### Calculated surface energy, net spin moment per atom, density of states near the Fermi level and work function of films with (010) faces

I have now computed surface energy, net spin moment per atom, density of states near the Fermi level and work function for 8 films with (010) faces with PBE, running VASP, and the results are collected in the following table.

```
crystal,crystal structure,film,surface energy (J/m²),net moment per atom (μB),DOS within 0.2 eV of the Fermi level (states/eV per atom),work function (eV)
Al6CoIr5(010),Cmmm,19.1 Å,1.8,0.0,0.275,4.971
Fe3CoNi2(010),C2/m,3.6 Å,2.3,2.0,1.376,4.602
Fe3CoNiPd(010),Amm2,7.4 Å,2.1,1.9,1.066,4.540
MnCoP(010),Pnma,3.4 Å,2.1,1.1,0.915,4.475
TiRuO4(010),Cmmm,6.7 Å,0.5,0.3,0.526,5.802
MnCuAs(010),Pnma,3.7 Å,0.8,1.4,0.802,4.116
Co2Rh(010),Immm,9.0 Å,2.3,1.6,1.410,4.658
CoNiB(010),Ima2,7.5 Å,2.7,0.3,0.977,4.280
```

As far as I can see, the net spin moment per atom tends to follow the density of states near the Fermi level: where the density of states near the Fermi level is higher, the net spin moment per atom is usually larger too. I note an exception in CoNiB(010) compared with MnCuAs(010): its density of states near the Fermi level is higher (0.977 states/eV per atom versus 0.802 states/eV per atom), while its net spin moment per atom is smaller (0.3 μB versus 1.4 μB).